# Results for crystals that contain tantalum: density and mean nearest-neighbour distance

We calculated the density and mean nearest-neighbour distance of 9 crystals that contain tantalum with BLYP, using VASP 6.6.1, and collect the values below. The mean atomic mass column is computed from the chemical formula alone.

| crystal | structure | density (g/cm³) | mean atomic mass (u) | mean nearest-neighbour distance (Å) |
|---|---|---|---|---|
| TaMo7 | P4/mmm | 10.6 | 107 | 2.7852 |
| TaB | Cmcm | 13.6 | 96 | 2.1649 |
| TaSiAs | P4/nmm | 9.1 | 95 | 2.6663 |
| TiTa2Si2 | P4/mbm | 9.6 | 93 | 2.5501 |
| Ta5NbN6 | P-6 | 12.4 | 90 | 2.1123 |
| BaTaO3 | cubic perovskite | 8.3 | 73 | 2.2628 |
| Ti3TaSi2Ge2 | Pmmm | 6.5 | 66 | 2.6355 |
| LiTaO3 | R3c | 7.0 | 47 | 1.9687 |
| TaHO3 | R-3c | 8.1 | 46 | 1.5985 |

At the top of the mean nearest-neighbour distance range stands TaMo7 with 2.7852 Å. At the bottom stands TaHO3 with 1.5985 Å. The mean nearest-neighbour distance and the mean atomic mass tend to move together. Where the mean nearest-neighbour distance is larger, the mean atomic mass is mostly higher too. An exception appears between Ti3TaSi2Ge2 (mean nearest-neighbour distance 2.6355 Å, mean atomic mass 66 u) and TaB (mean nearest-neighbour distance 2.1649 Å, mean atomic mass 96 u). The mean nearest-neighbour distance is larger for Ti3TaSi2Ge2, but its mean atomic mass is lower.